**Density, volume per atom, density of states near the Fermi level and formation energy of crystals that contain selenium**

Here we present density, volume per atom, density of states near the Fermi level and formation energy for 9 crystals that contain selenium, all calculated with SCAN+rVV10 in VASP.

```
crystal	density (g/cm³)	volume per atom (Å³)	DOS within 0.2 eV of the Fermi level (states/eV per atom)	formation energy (eV/atom)
CdGeSe2 (P4/mmm)	6.40	22.259	0.08	-0.3838
CdPbSe2 (P4/mmm)	7.67	25.851	0.14	-0.5157
CdSnSe2 (P4/mmm)	6.54	24.706	0.17	-0.4634
CdSe (rock salt)	6.99	22.735	0.23	-0.5842
PbSe (CsCl type)	9.09	26.150	0.43	-0.3114
SnSe (CsCl type)	6.72	24.424	0.48	-0.0821
Ta2Se5 (Cmmm)	6.45	27.825	0.56	-0.3487
GeSe (CsCl type)	6.23	20.218	0.56	0.2324
FeSe (rock salt)	6.36	17.596	1.61	-0.0197
```

Crystals with a higher density tend to have a larger volume per atom as well. CdSe and Ta2Se5 go against this trend: CdSe has the higher density of the two (6.99 g/cm³ against 6.45 g/cm³), yet its volume per atom is smaller (22.735 Å³ against 27.825 Å³). In g/cm³, the density equals 1.6605 times the mean atomic mass (in u) divided by the volume per atom (in Å³).